### Films that contain nitrogen and their calculated surface energy and ionisation energy

Each of the 19 films that contain nitrogen in the table was calculated with PBEsol using GPAW 26.7.0, and the columns give their surface energy and ionisation energy.

| crystal | crystal structure | film | surface energy (J/m²) | ionisation energy (eV) |
|---|---|---|---|---|
| BaHfN2(11-20) | R3m | 9.1 Å | 0.8 | 2.9 |
| NbN(110) | I4_1md | 6.1 Å | 3.1 | 3.0 |
| TaNO(010) | P2_1/c | 7.5 Å | 3.3 | 3.2 |
| ScBN2(11-20) | P3m1 | 4.6 Å | -0.1 | 3.4 |
| ScAlN2(110) | P4/mmm | 6.4 Å | 1.2 | 3.6 |
| YScInN3(010) | Imm2 | 4.7 Å | 1.0 | 3.9 |
| TaWN2(11-20) | P3m1 | 6.1 Å | 1.5 | 4.0 |
| Al3AsN2(11-20) | P3m1 | 6.5 Å | 0.7 | 4.6 |
| ZrNF(110) | half-Heusler | 5.5 Å | 1.2 | 4.9 |
| AlBN2(11-20) | P3m1 | 10.0 Å | 1.0 | 5.1 |
| CsReN2F2(001) | C2/c | 9.2 Å | 0.1 | 5.2 |
| BC2N(110) | P222_1 | 7.7 Å | 3.3 | 5.3 |
| NaNO2(100) | Imm2 | 8.9 Å | 0.2 | 5.4 |
| In5P3N2(100) | Imm2 | 3.9 Å | 0.6 | 5.5 |
| Al2B3N5(100) | C2 | 6.3 Å | 2.4 | 5.8 |
| CsCNO(100) | Pnma | 11.7 Å | 0.1 | 5.8 |
| AlN(11-20) | wurtzite | 9.3 Å | 2.4 | 5.9 |
| Ge2SiN4(010) | P2_1/m | 4.5 Å | 2.5 | 6.1 |
| SiGeN2O(010) | Cm | 4.5 Å | 2.1 | 6.1 |

Taking the 3 crystals that contain scandium as one group and the rest as another, the mean ionisation energy comes to 3.6 eV and 4.9 eV. No clear trend links the surface energy to the ionisation energy among the entries listed.